The table that follows gathers 17 point defects in crystals that contain tungsten together with their change in volume per atom and density of states near the Fermi level. The values are not measured but calculated, with r2SCAN+D3(BJ) as implemented in VASP 6.6.1.

```
crystal     crystal structure                      defect  change in volume (%)  DOS within 0.4 eV of the Fermi level (states/eV per atom)
TaWSe2S2                 P3m1                       25% P                  -3.3                                                       0.23
NbWS4                   P-6m2  Fe-doped, cell of 24 atoms                  -2.6                                                       0.18
HfWS4                   P-6m2                       25% P                  -1.8                                                       0.24
ReW2MoSe8                Pmm2  As-doped, cell of 24 atoms                  -1.6                                                       0.31
ReWMo2S8                 Pmm2                     6.25% P                  -1.5                                                       0.25
W3MoTe4Se4                 Pm                    12.5% Br                  -1.0                                                       0.26
TiWMoS6                  P3m1                    4.17% As                  -0.4                                                       0.27
TaNbW2Se8                Pmm2  As-doped, cell of 24 atoms                  -0.1                                                       0.34
NbReW2S8                 Pmm2  Mo-doped, cell of 24 atoms                  -0.1                                                       0.32
TaWS4                   P-3m1                    4.17% As                   0.5                                                       0.33
W4Te5S3                    Pm                    12.5% Ta                   0.5                                                       0.29
TaWSeS3                  P3m1  Te-doped, cell of 36 atoms                   0.9                                                       0.33
NbW3SeS7                 P3m1                    4.76% Sb                   1.2                                                       0.34
NbWMo2Se8               P-6m2  Bi-doped, cell of 36 atoms                   1.3                                                       0.36
WAsI                       Pm                      25% Nb                   2.9                                                       0.40
NbWSe2S2                P-6m2                      25% Sb                   3.1                                                       0.36
NbW2MoSe8               P-6m2                      25% Bi                   3.5                                                       0.29
```

The largest change in volume per atom in the table belongs to NbW2MoSe8 with 25% Bi and the smallest to TaWSe2S2 with 25% P. Looking down the table, I see that the crystals with a larger change in volume per atom mostly show a higher density of states near the Fermi level too.

A counterexample: NbW2MoSe8 with 25% Bi (change in volume per atom 3.5 %, density of states near the Fermi level 0.29 states/eV per atom) and As-doped TaNbW2Se8 (change in volume per atom -0.1 %, density of states near the Fermi level 0.34 states/eV per atom). The change in volume per atom of NbW2MoSe8 with 25% Bi is larger, yet its density of states near the Fermi level is lower. TiWMoS6 with 4.17% As and As-doped ReW2MoSe8 also run against the tendency: the change in volume per atom is -0.4 % for TiWMoS6 with 4.17% As and -1.6 % for As-doped ReW2MoSe8, yet the density of states near the Fermi level is 0.27 states/eV per atom for TiWMoS6 with 4.17% As and 0.31 states/eV per atom for As-doped ReW2MoSe8, so the density of states near the Fermi level of TiWMoS6 with 4.17% As is lower.